Calculations with LDA in FLEUR yield the products of resistivity and mean free path of 11 crystals of the CsCl type, which the table collects. Relaxation of the crystal structures had been done with PBE before the present calculations. Unlike the other columns, the mean atomic mass is taken from the formula, not from the calculations.

```
crystal  mean atomic mass (u)  resistivity × mean free path (×10⁻¹⁶ Ω m²)
AlRh                     64.9                                        17.0
TiRu                     74.5                                        15.1
GaCo                     64.3                                        13.7
InRh                    108.9                                        12.1
YMg                      56.6                                        11.3
LuMg                     99.6                                        10.3
CaAg                     74.0                                         9.4
MgAg                     66.1                                         9.3
MgPd                     65.4                                         8.1
GaNi                     64.2                                         7.2
GaRu                     85.4                                         5.7
```

The largest product of resistivity and mean free path in the table belongs to AlRh, the smallest product of resistivity and mean free path to GaRu. Knowing the mean atomic mass of a crystal here says little about its product of resistivity and mean free path.